The following table gathers 8 crystals that contain cobalt, together with their bulk modulus, maximum zone-centre phonon frequency without LO shift, density and shear modulus as calculated at the MACE-MPA-0 level in MACE.

| crystal | structure | bulk modulus (GPa) | max. phonon at Γ, no LO shift (cm⁻¹) | density (g/cm³) | shear modulus (GPa) |
|---|---|---|---|---|---|
| TaNb2CoRu8 | Cm | 257.4 | 201.0 | 11.59 | 102 |
| TaVCo4 | F-43m | 192.5 | 344.2 | 10.53 | 65 |
| Co2Ni2Cu | R-3m | 198.8 | 270.5 | 8.94 | 93 |
| ErCo4Si | P-6m2 | 158.5 | 376.3 | 8.75 | 62 |
| Zr4CoCu | I422 | 112.5 | 197.0 | 7.16 | 22 |
| Al8CoNi7 | Pmmm | 172.7 | 354.1 | 5.95 | 74 |
| Co4PdSi10 | I4/mmm | 176.0 | 364.7 | 5.09 | 54 |
| NaLiCo2O4 | P2/m | 105.4 | 531.6 | 4.77 | 63 |

The shear modulus ranges from 22 GPa for Zr4CoCu up to 102 GPa for TaNb2CoRu8. Crystals with a higher shear modulus tend to have a higher bulk modulus as well. Contrary to this tendency, NaLiCo2O4 has a higher shear modulus than Co4PdSi10 (63 GPa against 54 GPa), while its bulk modulus is lower (105.4 GPa against 176.0 GPa).